### Calculated gap between filled and empty levels and maximum shift of a host atom of point defects in crystals that contain germanium

This section turns to 10 point defects in crystals that contain germanium, whose gap between filled and empty levels and maximum shift of a host atom were computed with PBEsol as implemented in VASP 6.6.1 and are listed in the table that follows.

| crystal | crystal structure | defect | gap between filled and empty levels (eV) | max. shift of a host atom (Å) |
|---|---|---|---|---|
| GeTe | R3m | Te vacancy, cell of 31 atoms | 0.2 | 0.72 |
| MgGeN2 | P3m1 | O interstitial, +2% biaxial strain in the (0001) plane, cell of 37 atoms | 0.2 | 0.62 |
| Hf2SiGeO8 | I-4 | F interstitial, cell of 25 atoms | 0.4 | 0.61 |
| Si6GeSn | Pm | Sn vacancy, cell of 31 atoms | 0.0 | 0.59 |
| Si2GeSn3N8 | Pm | N vacancy (site 1 of 8), cell of 27 atoms | 0.0 | 0.33 |
| SiGeSn2O8 | Pm | O vacancy (site 2 of 8), cell of 47 atoms | 1.0 | 0.29 |
| Si3Ge2SnN8 | Pm | Si-on-Ge antisite (site 1 of 2), cell of 28 atoms | 2.6 | 0.16 |
| Si5GeN8 | Pm | N vacancy (site 7 of 8), cell of 27 atoms | 0.0 | 0.14 |
| CdGeAs2 | I-42d | As-on-Cd antisite, cell of 32 atoms | 0.0 | 0.05 |
| Si13Ge | Cm | Ge-on-Si antisite (site 3 of 13), cell of 42 atoms | 0.5 | 0.04 |

In this table, the gap between filled and empty levels and the maximum shift of a host atom do not appear to be related in any clear way. Within this set, the Te vacancy in GeTe has the largest maximum shift of a host atom, at 0.72 Å, whereas the Ge-on-Si antisite in Si13Ge has the smallest maximum shift of a host atom, at 0.04 Å.